Films with (100) faces that contain phosphorus: minimum direct gap, ionisation energy and surface energy

Using the unnamed code with PBEsol, the minimum direct gap, ionisation energy and surface energy were calculated for 13 films with (100) faces that contain phosphorus, and the results are collected below.

```
crystal          crystal structure    film  minimum direct gap (eV)  ionisation energy (eV)  surface energy (J/m²)
Li3PS4(100)                  I-42m  13.9 Å                      2.2                   5.718                   0.49
Al5As2P3(100)                 Imm2   3.9 Å                      2.1                   5.896                   0.75
In3AsP2(100)                  Imm2   4.2 Å                      1.7                   5.294                   0.53
AlIn2SbP2(100)                Imm2   4.2 Å                      1.4                   5.139                   0.53
AlGa2In3P6(100)                 C2  18.0 Å                      1.2                   5.343                   0.75
In5Sb2P3(100)                I-4m2   4.3 Å                      1.0                   4.785                   0.46
Ag3PSe4(100)                Pmn2_1  15.7 Å                      1.0                   5.227                   0.29
Ga5SbAs2P2(100)               Imm2   4.0 Å                      0.8                   4.660                   0.57
In5As4P(100)                   I-4  14.3 Å                      0.7                   4.462                   0.79
Ga3Bi2P(100)                  Imm2   8.5 Å                      0.7                   4.424                   0.44
Sr2ZnAsP(100)               Cmc2_1   8.4 Å                      0.6                   3.177                   0.92
Ga5AsP3N(100)                 Imm2   3.8 Å                      0.6                   5.015                   0.63
BaZn2P2(100)                I4/mmm   7.9 Å                      0.2                   3.781                   0.88
```

Crystals with a larger minimum direct gap tend to have a higher ionisation energy as well. The tendency does not hold for Ga5SbAs2P2(100) compared with Ga5AsP3N(100). Although the minimum direct gap of Ga5SbAs2P2(100) is larger, 0.8 eV as opposed to 0.6 eV, its ionisation energy of 4.660 eV is lower than the 5.015 eV of Ga5AsP3N(100). The largest minimum direct gap in the table belongs to Li3PS4(100) (2.2 eV). The smallest belongs to BaZn2P2(100) (0.2 eV). Separating the table into the 3 crystals that contain aluminium and the rest gives mean values of minimum direct gap of 1.6 eV and 0.9 eV, respectively.